Here we compare 9 crystals of space group I4/m. For each one the table gives the Debye temperature, density and lattice parameter a. The values come from SevenNet-0 calculations in SevenNet 0.13.0.

```
crystal    elastic Debye temperature (K)  density (g/cm³)  a (Å)
Cd4HgO5                           287.65              8.7  7.641
HfTi4N4                           599.21              7.1  6.840
TaAg4                             169.31             11.4  6.634
TaPt4                             191.28             20.0  6.294
Ni2Pt12Ru                         215.59             18.9  6.207
FeNi2Pt12                         210.32             18.7  6.178
Ni2CuPt12                         210.56             18.7  6.166
Sr2LiRuO6                         361.91              5.1  5.527
Sr2CuTeO6                         312.45              5.9  5.472
```

Crystals with a higher Debye temperature mostly have a lower density. TaAg4 has a Debye temperature of 169.31 K and a density of 11.4 g/cm³. Ni2Pt12Ru has a higher Debye temperature, 215.59 K. Its density, 18.9 g/cm³, is nonetheless higher. This pair goes against the trend. The Debye temperature of HfTi4N4 is 599.21 K. This is the highest value here. The lowest value belongs to TaAg4, at 169.31 K. Group the crystals. Those that contain platinum (4 of them) average 206.94 K in Debye temperature. The remaining ones average 346.11 K.